## Computed band gap, ionisation energy and electron affinity of films that contain germanium

This table holds calculated values, not measured ones: the band gap, ionisation energy and electron affinity of 14 films that contain germanium, obtained with LDA in GPAW. Before these calculations, I relaxed the crystal structures with PBEsol.

\begin{tabular}{lrrrrr}
\hline
crystal & crystal structure & film & band gap (eV) & ionisation energy (eV) & electron affinity (eV) \\
\hline
Ca2ZrGeB2P2(100) & – & 8 Å, Zr at the surface & 0.3 & 3.433 & 3.149 \\
Si3GeSn2(100) & I-4m2 & 8.3 Å, H-capped & 0.9 & 4.494 & 3.638 \\
MgGeN2(11-20) & P3m1 & 9.6 Å & 0.8 & 5.120 & 4.279 \\
GeTe(100) & – & 12 Å, Ge at the surface & 0.5 & 4.479 & 3.986 \\
ZnTl2GeSe4(100) & I-42m & 11.9 Å & 0.5 & 5.742 & 5.225 \\
SiGeO4(110) & I4\_1md & 8.6 Å & 2.9 & 8.718 & 5.807 \\
Si5Ge(010) & Imm2 & 11.6 Å, H-capped & 0.8 & 4.687 & 3.841 \\
Ge3Sn(11-20) & P3m1 & 4.2 Å, H-capped & 2.5 & 5.362 & 2.827 \\
TiGe2O6(001) & C2 & 11.6 Å & 3.5 & 8.623 & 5.128 \\
Si3Ge(11-20) & R3m & 11.6 Å, H-capped & 0.8 & 4.674 & 3.844 \\
SiGe(110) & zinc blende & 7.9 Å, H-capped & 1.3 & 4.589 & 3.337 \\
Ge5Te2Se2S(010) & Cm & 8.0 Å & 0.6 & 4.876 & 4.321 \\
GeSnO4(010) & Cmmm & 13.1 Å & 0.9 & 7.761 & 6.845 \\
GeO2(001) & rutile & 7.2 Å & 0.5 & 7.304 & 6.784 \\
\hline
\end{tabular}

Of all the crystals here, SiGeO4(110) has the highest ionisation energy (8.718 eV), while Ca2ZrGeB2P2(100) has the lowest (3.433 eV). Crystals with a higher ionisation energy mostly have a larger electron affinity as well. Ge3Sn(11-20) and GeTe(100) go against this: with 5.362 eV against 4.479 eV, Ge3Sn(11-20) has the higher ionisation energy, while its electron affinity (2.827 eV) is smaller than that of GeTe(100) (3.986 eV). Averaged over the 4 crystals that contain oxygen, the ionisation energy is 8.101 eV, compared with 4.746 eV for the remaining crystals.